## Work function and mean nearest-neighbour distance of films that contain titanium

Using Quantum ESPRESSO and PBEsol, we calculated the work function and mean nearest-neighbour distance of 10 films that contain titanium, and the table that follows lists them for each crystal.

| crystal | crystal structure | film | work function (eV) | mean nearest-neighbour distance (Å) |
|---|---|---|---|---|
| Zr2Ti2CN3(11-20) | R3m | 6.3 Å | 3.2 | 2.03 |
| TiN(10-10) | NiAs type | 7.6 Å | 3.3 | 2.05 |
| TiNbSi2(010) | Immm | 4.5 Å | 3.8 | 2.57 |
| TiNbN2(11-20) | P-6m2 | 8.7 Å | 4.0 | 2.07 |
| TiTaAl3Co(010) | Amm2 | 5.5 Å | 4.3 | 2.59 |
| TiAl(110) | Pmmm | 9.5 Å | 4.4 | 2.73 |
| TiWSi2(100) | Pmn2_1 | 7.9 Å | 4.4 | 2.44 |
| TiWTe8(100) | P422 | 19.3 Å | 4.7 | 2.82 |
| TiSiGe(100) | Fdd2 | 4.9 Å | 4.7 | 2.35 |
| TiW3(010) | Cmmm | 9.0 Å | 4.8 | 2.69 |

There is a general tendency in the table for the mean nearest-neighbour distance to increase as the work function increases. You can see an exception in TiSiGe(100) and TiTaAl3Co(010): TiSiGe(100) has the larger work function of the two, 4.7 eV compared with 4.3 eV, and still its mean nearest-neighbour distance (2.35 Å) is smaller than that of TiTaAl3Co(010) (2.59 Å). The work function ranges from 3.2 eV for Zr2Ti2CN3(11-20) up to 4.8 eV for TiW3(010).